# Films with (11-20) faces, calculated band gap and electron affinity

Calculated values (r2SCAN+D3(BJ), VASP) of the band gap and electron affinity are tabulated for 9 films with (11-20) faces. The calculations used structures previously relaxed with PBEsol.

```
crystal            crystal structure             film  band gap (eV)  electron affinity (eV)
InCuO2(11-20)               P6_3/mmc            8.3 Å           0.49                   4.074
In3As2N(11-20)                  P3m1            6.0 Å           0.59                   4.485
Al4C3(11-20)                    R-3m            8.3 Å           1.22                   3.687
AlAs(11-20)                 wurtzite            6.0 Å           1.25                   4.447
CdHgTeS(11-20)                  P3m1            8.7 Å           1.37                   4.335
SiGeSn2(11-20)                   R3m  6.4 Å, H-capped           1.45                   3.346
Sr2PH(11-20)                    P3m1            8.8 Å           1.61                   1.731
ZnTe(11-20)                 wurtzite            8.5 Å           2.62                   2.974
Na2Li2TeSe(11-20)                R3m            7.1 Å           2.76                   2.044
```

A larger electron affinity tends to go with a smaller band gap, though not in every case. Against the tendency, the band gap of AlAs(11-20) is larger than that of InCuO2(11-20) (1.25 eV against 0.49 eV), although AlAs(11-20) has the larger electron affinity (4.447 eV against 4.074 eV). Band gap: maximum for Na2Li2TeSe(11-20) (2.76 eV), minimum for InCuO2(11-20) (0.49 eV). Mean band gap: 2.25 eV for the 3 crystals that contain tellurium, 1.10 eV for all others.